The table below lists degree of spin polarisation near the Fermi level and Fermi velocity for 12 crystals of three elements, all calculated at the LDA level with SIESTA. The crystal structures used here had been relaxed beforehand with PBE.

| crystal | degree of spin polarisation (%) | mean Fermi velocity (×10⁵ m/s) |
|---|---|---|
| CoNiCu (Fmm2) | 72 | 2.412 |
| FeCoNi (Imm2) | 69 | 2.358 |
| CoCu2Ag (Cmmm) | 67 | 2.995 |
| CoNiPt (Imm2) | 62 | 3.036 |
| FeNiPt (P3m1) | 58 | 3.863 |
| Fe2PdPt (Pmmm) | 52 | 4.155 |
| MnNi2Au (Pmm2) | 47 | 2.296 |
| CoNi2Ru (Cmmm) | 34 | 2.523 |
| MnFeNi2 (I-4m2) | 26 | 2.490 |
| Co2AgRh (P3m1) | 22 | 3.490 |
| NiCuIr (Fmm2) | 22 | 2.680 |
| NiCuIr (P3m1) | 16 | 2.678 |

No clear connection between Fermi velocity and degree of spin polarisation near the Fermi level appears in these results. Among these crystals, CoNiCu has the highest degree of spin polarisation near the Fermi level (72 %) and NiCuIr (P3m1) the lowest (16 %).